**Substitution energy and density of states near the Fermi level: results for point defects in crystals that contain sulfur**

This table holds substitution energy and density of states near the Fermi level for 15 point defects in crystals that contain sulfur. The calculations used PBE+D3(BJ) as implemented in GPAW 26.7.0.

```
crystal      crystal structure                      defect  substitution energy (eV)  DOS within 0.4 eV of the Fermi level (states/eV per atom)
Pt3Se5S                   P3m1  Cl-doped, cell of 36 atoms                      0.49                                                      0.293
NbSnS4                   P-3m1  In-doped, cell of 24 atoms                      0.49                                                      0.446
Nb2Mo2Se7S                P3m1  Te-doped, cell of 36 atoms                      0.57                                                      0.395
Pt2TeS3                   P3m1  As-doped, cell of 24 atoms                      0.33                                                      0.301
VSeS                    P6_3mc  As-doped, cell of 24 atoms                      1.51                                                      0.650
TaW2MoS8                 P-6m2   N-doped, cell of 36 atoms                      1.46                                                      0.188
ZrSnTe2S2                 P3m1  Ta-doped, cell of 24 atoms                      2.09                                                      0.408
LiTi3S6                  P-3m1   P-doped, cell of 30 atoms                      2.06                                                      0.385
TaMoTe2S2                P-6m2   I-doped, cell of 24 atoms                     -0.21                                                      0.493
Zr2Pt3Se8S2              P-3m1   P-doped, cell of 45 atoms                      1.85                                                      0.196
VMoS4                    P-6m2  Cl-doped, cell of 24 atoms                      0.62                                                      0.414
Hf3ReS8                  P-6m2  Sb-doped, cell of 36 atoms                      4.60                                                      0.308
Hf2Te2SeS                 P3m1  La-doped, cell of 36 atoms                      0.35                                                      0.228
ReMo3S8                   Pmm2  As-doped, cell of 24 atoms                      1.44                                                      0.285
NbMoSe3S                  P3m1  Cl-doped, cell of 36 atoms                     -0.57                                                      0.343
```

In substitution energy, Cl-doped NbMoSe3S sits at the bottom with -0.57 eV. Sb-doped Hf3ReS8 sits at the top with 4.60 eV. We see no clear link between the density of states near the Fermi level and the substitution energy here. Crystals that contain niobium (3 of them) average 0.16 eV in substitution energy, the rest 1.38 eV. Each defect is neutral. The energies assume atoms are exchanged with the pure elements.